## Computed elastic constant C11, shear modulus and elastic constant C13 for crystals of four elements

The table below lists the elastic constant C11, shear modulus and elastic constant C13 of 18 crystals of four elements, all calculated with PBEsol in the unnamed code.

```
crystal	structure	C11 (GPa)	shear modulus (GPa)	C13 (GPa)
GaInCdTe4	I-4	42.87	16	21.64
RbLuAsI	R3m	56.26	16	15.68
Mg2ZnCdSe4	P3m1	73.98	16	36.71
BaMgAgGe2	I-4m2	105.81	39	38.01
GaIn3As2P2	P-4m2	112.05	32	48.79
AlGa5SbAs5	P3m1	116.21	36	29.96
ScHfTaO6	P4_2nm	268.70	100	144.20
Ba2TaSbO6	P4/mmm	283.19	66	64.31
NbMoSiC	P3m1	288.51	77	176.49
Ti4InSnC2	P-6m2	295.65	105	68.24
TiCrSiC3	P3m1	314.29	36	115.37
YAlInN3	P3m1	330.29	94	98.29
ZrNbRuC	P-6m2	364.19	87	146.17
ZrHf2VN4	P3m1	498.61	143	160.22
ZrHf2CN2	P-3m1	501.90	181	165.93
Nb4VC2N3	P-6m2	552.69	180	137.69
Nb2MoCN2	I4/mmm	553.11	154	139.60
HfTi2NbN4	P-6m2	556.83	162	151.71
```

For the 6 crystals that contain nitrogen, the mean shear modulus came to 152 GPa. For the remaining crystals it came to 52 GPa. Crystals with a higher elastic constant C11 mostly had a higher shear modulus as well. TiCrSiC3 and ScHfTaO6 were one exception. Although TiCrSiC3 had the higher elastic constant C11 (314.29 GPa, against 268.70 GPa for ScHfTaO6), its shear modulus of 36 GPa was lower than the 100 GPa of ScHfTaO6.